**Calculated longitudinal speed of sound and Young's modulus of crystals that contain germanium**

The table below lists the longitudinal speed of sound and Young's modulus of 13 crystals that contain germanium, which we calculate with PBEsol in the unnamed code.

| crystal | structure | longitudinal speed of sound (km/s) | Young's modulus (GPa) |
|---|---|---|---|
| ZrGe3O8 | Cmmm | 7.94 | 292 |
| MnCo2Ge | Heusler | 6.36 | 270 |
| SiGe | C2/m | 6.31 | 138 |
| RuSiGe | P4/nmm | 6.09 | 215 |
| Fe3Ge2 | P-6m2 | 5.80 | 201 |
| Si2Ge3Sn | P3m1 | 5.21 | 106 |
| PdRuGe | half-Heusler | 5.17 | 149 |
| PdIrGe2 | P2_1/c | 4.72 | 184 |
| Cu2GeTeS2 | Imm2 | 4.69 | 83 |
| GeTe | rock salt | 4.28 | 110 |
| LiAgGe | P6_3/mmc | 3.92 | 59 |
| Ge2SnTe2Se | Cm | 3.52 | 67 |
| Cs2GePbI6 | Fm-3m | 2.54 | 24 |

In most cases, a higher longitudinal speed of sound goes together with a higher Young's modulus. Compare SiGe with Fe3Ge2: SiGe has the higher longitudinal speed of sound, 6.31 km/s against 5.80 km/s, while its Young's modulus of 138 GPa is lower than the 201 GPa of Fe3Ge2.

MnCo2Ge and SiGe show that a similar longitudinal speed of sound (6.36 km/s and 6.31 km/s) can go with clearly different Young's moduli (270 GPa and 138 GPa). ZrGe3O8 shows the highest longitudinal speed of sound in the table, at 7.94 km/s, while Cs2GePbI6 has the lowest, at 2.54 km/s. Averaging the longitudinal speed of sound gives 4.16 km/s over the 3 crystals that contain tellurium and 5.41 km/s over the others.

The calculations do not establish that each crystal can be made, and a few of them exist only on paper.